**Table of change in volume per atom and substitution energy: tantalum-doped crystals**

This table holds calculated change in volume per atom and substitution energy for 10 tantalum-doped crystals. The method is PET-OMat-S, and the program is UPET.

| crystal | crystal structure | defect | change in volume (%) | substitution energy (eV) |
|---|---|---|---|---|
| SnSO | P2_13 | Ta-doped, cell of 24 atoms | 0.398 | −3.631 |
| TiMo3 | Pm-3n | Ta-doped, cell of 32 atoms | 0.567 | −0.016 |
| Ti3VAl2C2 | P3m1 | Ta-doped, cell of 32 atoms | 0.353 | 0.281 |
| BaSrTi2O6 | Amm2 | Ta-doped, cell of 30 atoms | −0.223 | 0.345 |
| Hf2MoSiC4 | P3m1 | Ta-doped, cell of 32 atoms | −0.774 | 0.460 |
| ZrHfTi2S8 | Pm | Ta-doped, cell of 24 atoms | 0.167 | 0.777 |
| LiZrAlPd | F-43m | Ta-doped, cell of 32 atoms | −0.945 | 1.363 |
| HfNb2CN2 | P-3m1 | Ta-doped, cell of 24 atoms | −0.789 | 1.876 |
| Zr3GeO8 | I-42m | Ta-doped, cell of 24 atoms | −1.231 | 2.524 |
| ZrO2 | P4_2/nmc | Ta-doped, cell of 24 atoms | −2.120 | 2.670 |

The change in volume per atom is largest for Ta-doped TiMo3, at 0.567 %, and smallest for Ta-doped ZrO2, at −2.120 %. As substitution energy rises, change in volume per atom mostly falls. Ta-doped TiMo3 and Ta-doped SnSO break the pattern. The substitution energy of Ta-doped TiMo3 is higher (−0.016 eV against −3.631 eV), but its change in volume per atom is larger (0.567 % against 0.398 %). The 4 entries that contain titanium average 0.216 % in change in volume per atom, against −0.910 % for all other entries.

Neutral defects only. The energies assume atoms are exchanged with the pure elements.